The following values of mean nearest-neighbour distance and maximum zone-centre phonon frequency without LO shift were calculated for 7 crystals of space group Amm2 that contain phosphorus with GFN1-xTB, using tblite.

| crystal | mean nearest-neighbour distance (Å) | max. phonon at Γ, no LO shift (cm⁻¹) |
|---|---|---|
| Al4SbAs2P | 2.40 | 394 |
| Al4As3P | 2.39 | 393 |
| Al2Ga2SbP3 | 2.42 | 377 |
| Al4BiP3 | 2.49 | 345 |
| In4SbP3 | 2.61 | 328 |
| In4SbAs2P | 2.63 | 326 |
| Ga4SbAs2P | 2.48 | 284 |

Of the crystals listed, Al4SbAs2P has the highest maximum zone-centre phonon frequency without LO shift (394 cm⁻¹) and Ga4SbAs2P the lowest maximum zone-centre phonon frequency without LO shift (284 cm⁻¹). In most cases, a larger mean nearest-neighbour distance goes with a lower maximum zone-centre phonon frequency without LO shift. The tendency does not hold for In4SbP3 and Ga4SbAs2P. Although In4SbP3 has the larger mean nearest-neighbour distance, 2.61 Å compared with 2.48 Å, its maximum zone-centre phonon frequency without LO shift of 328 cm⁻¹ is higher than the 284 cm⁻¹ of Ga4SbAs2P.

Calculations of this kind say nothing about whether each of these crystals can be prepared. Several are hypothetical.